For 14 films with (110) faces that contain silicon, the table gives work function, density of states near the Fermi level and mean nearest-neighbour distance. The values come from PBEsol calculations that I run in the unnamed plane-wave code.

<table>
<tr><th>crystal</th><th>crystal structure</th><th>film</th><th>work function (eV)</th><th>DOS within 0.2 eV of the Fermi level (states/eV per atom)</th><th>mean nearest-neighbour distance (Å)</th></tr>
<tr><td>Zr3Si(110)</td><td>P4_2/n</td><td>7.7 Å</td><td>3.5</td><td>1.062</td><td>2.735</td></tr>
<tr><td>TiSiGe(110)</td><td>Fdd2</td><td>8.5 Å</td><td>4.3</td><td>0.513</td><td>2.552</td></tr>
<tr><td>Ti7Ru14Si5Pb2(110)</td><td>–</td><td>15 Å, Pb at the surface</td><td>4.2</td><td>0.482</td><td>2.542</td></tr>
<tr><td>Ti7Ru14Si5Ge2(110)</td><td>–</td><td>15 Å, Ge at the surface</td><td>4.4</td><td>0.322</td><td>2.536</td></tr>
<tr><td>TiRu2Si(110)</td><td>–</td><td>15 Å, Si at the surface</td><td>4.4</td><td>0.310</td><td>2.535</td></tr>
<tr><td>TiTaSi3Ge(110)</td><td>–</td><td>8 Å, Ge at the surface</td><td>4.3</td><td>0.537</td><td>2.518</td></tr>
<tr><td>Mn2CrFePd2Si2(110)</td><td>–</td><td>8 Å, Cr at the surface</td><td>4.6</td><td>0.536</td><td>2.471</td></tr>
<tr><td>IrRuSi2(110)</td><td>P4/mmm</td><td>10.5 Å</td><td>4.9</td><td>0.329</td><td>2.456</td></tr>
<tr><td>Al2Ni3Si(110)</td><td>–</td><td>12 Å, Si at the surface</td><td>5.0</td><td>0.394</td><td>2.432</td></tr>
<tr><td>MnCo2Si(110)</td><td>Heusler</td><td>7.9 Å</td><td>4.9</td><td>0.697</td><td>2.349</td></tr>
<tr><td>NiSi2(110)</td><td>fluorite</td><td>11.4 Å</td><td>4.7</td><td>0.263</td><td>2.296</td></tr>
<tr><td>CoSi2(110)</td><td>fluorite</td><td>7.5 Å</td><td>5.0</td><td>0.628</td><td>2.286</td></tr>
<tr><td>CoRuSi4(110)</td><td>C2/m</td><td>7.1 Å</td><td>4.8</td><td>0.470</td><td>2.285</td></tr>
<tr><td>CoNiSi4(110)</td><td>C2/m</td><td>10.8 Å</td><td>5.1</td><td>0.418</td><td>2.275</td></tr>
</table>

The work function is largest for CoNiSi4(110), at 5.1 eV, and smallest for Zr3Si(110), at 3.5 eV. On the whole, the work function falls as the mean nearest-neighbour distance rises: where the mean nearest-neighbour distance is larger, the work function tends to be smaller.

Compare Al2Ni3Si(110) with CoRuSi4(110). The mean nearest-neighbour distance is 2.432 Å for Al2Ni3Si(110) and 2.285 Å for CoRuSi4(110). The work function is 5.0 eV and 4.8 eV. So Al2Ni3Si(110) has the larger mean nearest-neighbour distance and yet the larger work function. Averaged over the crystals that contain cobalt, 4 in all, the work function is 5.0 eV. For the rest it is 4.4 eV.